**Point defects in crystals that contain selenium: computed outward shift of the neighbours, defect formation energy and maximum shift of a host atom**

The table below lists outward shift of the neighbours, defect formation energy and maximum shift of a host atom for 14 point defects in crystals that contain selenium, all calculated with PBE in VASP.

```json
[
  {"crystal": "Sn2SeS3", "crystal structure": "Ima2", "defect": "S vacancy (site 2 of 2), cell of 23 atoms", "mean outward shift of neighbours (Å)": 0.1, "defect formation energy (eV)": 1.22, "max. shift of a host atom (Å)": 0.44},
  {"crystal": "BaCd2SeC", "crystal structure": "P3m1", "defect": "Cd vacancy (3-fold site), −1% biaxial strain in the (0001) plane, cell of 29 atoms", "mean outward shift of neighbours (Å)": 0.3, "defect formation energy (eV)": 1.24, "max. shift of a host atom (Å)": 0.26},
  {"crystal": "RuTeSe", "crystal structure": "Pmn2_1", "defect": "Ru-on-Se antisite, cell of 24 atoms", "mean outward shift of neighbours (Å)": -0.1, "defect formation energy (eV)": 3.21, "max. shift of a host atom (Å)": 0.11},
  {"crystal": "Cd2HgSeS2", "crystal structure": "P3m1", "defect": "Se-on-Hg antisite, +1.6% biaxial strain in the (0001) plane, cell of 24 atoms", "mean outward shift of neighbours (Å)": 0.1, "defect formation energy (eV)": 1.54, "max. shift of a host atom (Å)": 0.15},
  {"crystal": "Mn2ZnSe4", "crystal structure": "spinel", "defect": "Mn-on-Zn antisite, cell of 28 atoms", "mean outward shift of neighbours (Å)": 0.0, "defect formation energy (eV)": 0.54, "max. shift of a host atom (Å)": 0.02},
  {"crystal": "Zn3Se2S", "crystal structure": "P3m1", "defect": "Se-on-S antisite, cell of 24 atoms", "mean outward shift of neighbours (Å)": 0.1, "defect formation energy (eV)": 0.15, "max. shift of a host atom (Å)": 0.10},
  {"crystal": "Cu2ZnSnSe4", "crystal structure": "I-4", "defect": "Cu vacancy (site 2 of 2), cell of 31 atoms", "mean outward shift of neighbours (Å)": -0.1, "defect formation energy (eV)": 0.51, "max. shift of a host atom (Å)": 0.08},
  {"crystal": "Be4CdSe4S", "crystal structure": "Imm2", "defect": "Se vacancy (3-fold site), cell of 29 atoms", "mean outward shift of neighbours (Å)": 0.2, "defect formation energy (eV)": 3.21, "max. shift of a host atom (Å)": 1.34},
  {"crystal": "WMo2Se4S2", "crystal structure": "–", "defect": "Mo vacancy (next to 6 Se), sheet, cell of 26 atoms", "mean outward shift of neighbours (Å)": 0.0, "defect formation energy (eV)": 5.73, "max. shift of a host atom (Å)": 0.08},
  {"crystal": "Pb2TeSe", "crystal structure": "R-3m", "defect": "Se vacancy, cell of 31 atoms", "mean outward shift of neighbours (Å)": -0.1, "defect formation energy (eV)": 2.27, "max. shift of a host atom (Å)": 0.09},
  {"crystal": "Zn4CdSeS4", "crystal structure": "R3m", "defect": "Cd-on-Zn antisite (site 3 of 4), cell of 30 atoms", "mean outward shift of neighbours (Å)": 0.2, "defect formation energy (eV)": 0.37, "max. shift of a host atom (Å)": 0.15},
  {"crystal": "CdHgSeS", "crystal structure": "R3m", "defect": "Cd-on-Hg antisite, cell of 28 atoms", "mean outward shift of neighbours (Å)": 0.0, "defect formation energy (eV)": -0.95, "max. shift of a host atom (Å)": 0.02},
  {"crystal": "PtSe2", "crystal structure": "–", "defect": "Se-on-Pt antisite, sheet, cell of 36 atoms", "mean outward shift of neighbours (Å)": 0.1, "defect formation energy (eV)": 0.58, "max. shift of a host atom (Å)": 0.15},
  {"crystal": "TeSe2", "crystal structure": "P4_32_12", "defect": "Te-on-Se antisite, cell of 24 atoms", "mean outward shift of neighbours (Å)": 0.1, "defect formation energy (eV)": -0.13, "max. shift of a host atom (Å)": 0.16}
]
```

Sorting by outward shift of the neighbours mostly sorts by maximum shift of a host atom as well: crystals with a larger outward shift of the neighbours generally show a larger maximum shift of a host atom. The Cd-on-Zn antisite in Zn4CdSeS4 goes against this: its outward shift of the neighbours is larger than that of the S vacancy in Sn2SeS3 (0.2 Å against 0.1 Å), yet its maximum shift of a host atom is smaller (0.15 Å against 0.44 Å). The defects are neutral, and their energies are for atoms exchanged with the pure elements.